## Calculated densities of states near the Fermi level of crystals of three elements

Calculations with LDA, run in CP2K 2026.2, provide the densities of states near the Fermi level of the 19 crystals of three elements listed below. The crystal structures used in these calculations had previously been relaxed with PBE+D3(BJ). Unlike the other columns, the mean atomic mass is determined by the formula alone and was not calculated.

```
crystal   structure  mean atomic mass (u)  DOS within 0.2 eV of the Fermi level (states/eV per atom)
CdSnS3          R3m                  65.5                                                      0.255
V2CO2         I-4m2                  29.2                                                      0.783
LaVTe4         P2/m                 116.7                                                      0.846
In2BiSb        P4mm                 140.1                                                      0.270
Fe4Te3Se       P4mm                  85.6                                                      0.676
VCrS4         P-6m2                  38.5                                                      0.494
ScB3N4         Imm2                  16.7                                                      0.192
VBrO           Pmmn                  48.9                                                      0.820
YCI            C2/m                  75.9                                                      0.272
InBP2         P-3m1                  46.9                                                      0.233
B4AsN3         Imm2                  20.0                                                      0.049
TiMoSe4       P-6m2                  76.6                                                      0.234
LaVS4          P2/m                  53.0                                                      0.743
HgPBr            Cm                 103.8                                                      0.133
Ti5AlI2      I4/mmm                  65.0                                                      1.018
Mo2PS2         R-3m                  57.4                                                      0.654
MgSe3N          R-3                  55.0                                                      0.159
TiClO          Pmmn                  33.1                                                      0.492
ScBP2         P-3m1                  29.4                                                      0.470
```

In these data the density of states near the Fermi level shows no consistent dependence on the mean atomic mass. Although the mean atomic mass of CdSnS3 (65.5 u) is close to that of Ti5AlI2 (65.0 u), the two differ markedly in density of states near the Fermi level, with 0.255 states/eV per atom and 1.018 states/eV per atom.